**Band gaps calculated for crystals that contain bromine**

Listed below are the band gaps of 10 crystals that contain bromine. The values were calculated with Quantum ESPRESSO 7.5 at the LDA level. The crystal structures had been relaxed beforehand with r2SCAN+D3(BJ). The mean atomic mass is not a calculated result but follows directly from the chemical formula.

| crystal | structure | mean atomic mass (u) | band gap (eV) |
|---|---|---|---|
| SiBr3 | C2/m | 67 | 3.8 |
| Cd3Br4Cl2 | P-1 | 81 | 2.5 |
| CdBr2 | R-3m | 91 | 2.5 |
| GeBr4 | P-43m | 78 | 2.1 |
| SBr | Aea2 | 56 | 1.8 |
| TiBr4 | C2/c | 73 | 1.6 |
| H2C5S2BrN2 | P2_1/c | 20 | 1.3 |
| NbSeSBr2 | C2/m | 73 | 0.9 |
| La2GeBr2 | R-3m | 102 | 0.4 |
| NbBrN | Pmn2_1 | 62 | 0.0 |

For the crystals considered here, mean atomic mass and band gap vary largely independently of each other.